We calculate the mean nearest-neighbour distances of 12 crystals of space group Pmma with PBEsol in GPAW and collect the values in the table below. The formula alone fixes the mean atomic mass, so it is not a calculated result.

<table>
<tr><th>crystal</th><th>mean nearest-neighbour distance (Å)</th><th>mean atomic mass (u)</th></tr>
<tr><td>Re3W</td><td>2.633</td><td>185.6</td></tr>
<tr><td>IrMo</td><td>2.700</td><td>144.1</td></tr>
<tr><td>Pt2SiGe</td><td>2.488</td><td>122.7</td></tr>
<tr><td>InCuSn2</td><td>2.702</td><td>103.9</td></tr>
<tr><td>ZrHfN2</td><td>2.263</td><td>74.4</td></tr>
<tr><td>Fe3Co</td><td>2.431</td><td>56.6</td></tr>
<tr><td>LiZnFe2As2</td><td>2.400</td><td>55.6</td></tr>
<tr><td>ZnCdSnO4</td><td>2.028</td><td>51.5</td></tr>
<tr><td>Ti2SiGe</td><td>2.577</td><td>49.1</td></tr>
<tr><td>LaTiNO2</td><td>2.072</td><td>46.6</td></tr>
<tr><td>CoNiP2</td><td>2.278</td><td>44.9</td></tr>
<tr><td>Si3C</td><td>2.002</td><td>24.1</td></tr>
</table>

A higher mean atomic mass tends to go with a larger mean nearest-neighbour distance. ZrHfN2 breaks the pattern relative to Ti2SiGe. Its mean atomic mass is higher (74.4 u against 49.1 u), and still its mean nearest-neighbour distance is smaller (2.263 Å against 2.577 Å). Of all entries, InCuSn2 reaches the largest mean nearest-neighbour distance (2.702 Å), while Si3C stays at the smallest (2.002 Å).